# Crystals that contain molybdenum: minimum direct gap, density and mean nearest-neighbour distance

The table lists the minimum direct gap, density and mean nearest-neighbour distance of 6 crystals that contain molybdenum, calculated with r2SCAN in VASP. The column of mean atomic mass is taken from the formula alone.

```
crystal           mean atomic mass (u)  minimum direct gap (eV)  density (g/cm³)  mean nearest-neighbour distance (Å)
Al6MoO12 (R-3)                    23.7                    2.835              4.4                               1.8630
NaMoO3F (P2_1/m)                  31.0                    3.632              3.8                               1.9106
CaMoO4 (I4_1/a)                   33.3                    3.803              4.3                               1.8912
MoTeO6 (P4mm)                     39.9                    2.124              4.9                               1.8410
WMoO6 (Cmm2)                      47.0                    1.457              5.5                               1.7739
BaMoSe4 (I4_1/a)                  91.5                    0.876              4.7                               2.4901
```

The density mostly falls as the mean nearest-neighbour distance rises: a larger mean nearest-neighbour distance tends to come with a lower density. The trend fails for BaMoSe4 against CaMoO4. With the larger mean nearest-neighbour distance (2.4901 Å against 1.8912 Å), BaMoSe4 has the higher density (4.7 g/cm³ against 4.3 g/cm³). The largest mean nearest-neighbour distance belongs to BaMoSe4 (2.4901 Å), the smallest to WMoO6 (1.7739 Å).